Band gaps of crystals of space group P-43m that contain arsenic

Using GPAW 26.7.0 with r2SCAN, the band gaps were calculated for 9 crystals of space group P-43m that contain arsenic. The table shows the results. Structures were not relaxed with the method used here but earlier, with PBE. Only the formula is needed for the mean atomic mass, so it does not depend on the calculations.

\begin{tabular}{lrr}
\hline
crystal & band gap (eV) & mean atomic mass (u) \\
\hline
GaIn3As4 & 0.0 & 89 \\
Zr4Co4Sb3As & 1.2 & 87 \\
In4AsP3 & 0.6 & 78 \\
Ga3AlAs4 & 1.1 & 67 \\
Li4ZnCd3As4 & 0.5 & 61 \\
Al4SbAs3 & 1.1 & 57 \\
GaAl3As4 & 1.4 & 56 \\
Ga4AsP3 & 1.6 & 56 \\
Al4AsP3 & 1.6 & 34 \\
\hline
\end{tabular}

For the 4 crystals that contain aluminium, the band gap averages 1.3 eV. The other crystals average 0.8 eV. In most cases, a crystal with a higher mean atomic mass has a smaller band gap. Compare Zr4Co4Sb3As with Li4ZnCd3As4. The mean atomic mass of Zr4Co4Sb3As is higher (87 u against 61 u), while its band gap is larger (1.2 eV against 0.5 eV).